**A table of Young's modulus and transverse speed of sound for crystals of four elements**

Calculations with rigid-ion Morse in LAMMPS 22 Jul 2025 supply the Young's modulus and transverse speed of sound of 12 crystals of four elements, which the following table sets side by side.

```
crystal,structure,Young's modulus (GPa),transverse speed of sound (km/s)
MgZnSn2O6,Cm,97,2.50
Mg2SiSnO6,Cc,158,3.73
CaTiAl2O6,P4/mmm,162,3.88
SiGe2SnO8,Imm2,205,3.56
BaSrTi2O6,Fm-3m,232,4.06
Ba2ZrSnO6,P4/mmm,245,3.82
Ba3Zr2SnO9,P-3m1,248,3.88
BaSr2Zr3O9,P-3m1,256,4.27
Ba2SrZr3O9,P4/mmm,258,4.17
BaSrGe2O6,Fm-3m,260,3.91
SrCaGe2O6,Pmma,293,4.54
Ti2GeSnO8,Immm,330,4.91
```

The highest Young's modulus belongs to Ti2GeSnO8 (330 GPa) and the lowest to MgZnSn2O6 (97 GPa). Where the transverse speed of sound is higher, the Young's modulus tends to be higher too. The trend does not hold for BaSrTi2O6 and Ba3Zr2SnO9. The transverse speed of sound of BaSrTi2O6 (4.06 km/s) exceeds that of Ba3Zr2SnO9 (3.88 km/s), while the Young's modulus of BaSrTi2O6 (232 GPa) is lower than the 248 GPa of Ba3Zr2SnO9.